# Crystals of space group P3m1 that contain sulfur, calculated density, effective hole mass, electronic permittivity and minimum optical phonon frequency

The following density, effective hole mass, electronic permittivity and minimum optical phonon frequency of 8 crystals of space group P3m1 that contain sulfur come from calculations I ran in VASP with PBE+D3(BJ).

| crystal | density (g/cm³) | hole mass (mₑ) | electronic relative permittivity | min. optical phonon at Γ (cm⁻¹) |
|---|---|---|---|---|
| Mo2SeS3 | 5.7 | 0.8 | 13.28 | 35 |
| W2Se3S | 9.2 | 0.8 | 12.79 | 28 |
| W2SeS3 | 8.4 | 0.7 | 12.07 | 29 |
| Hf3SeS5 | 6.5 | 0.3 | 9.84 | 21 |
| SiSeS | 4.0 | 0.5 | 8.66 | 178 |
| Ga4SeS3 | 4.2 | 0.4 | 6.85 | 21 |
| AlGaSeS | 3.8 | 0.4 | 6.73 | 23 |
| Al4SeS3 | 2.7 | 0.6 | 6.18 | 26 |

Crystals with a larger effective hole mass mostly have a higher minimum optical phonon frequency as well. W2Se3S and SiSeS go against this: W2Se3S has the larger effective hole mass of the two (0.8 mₑ against 0.5 mₑ), yet its minimum optical phonon frequency is lower (28 cm⁻¹ against 178 cm⁻¹).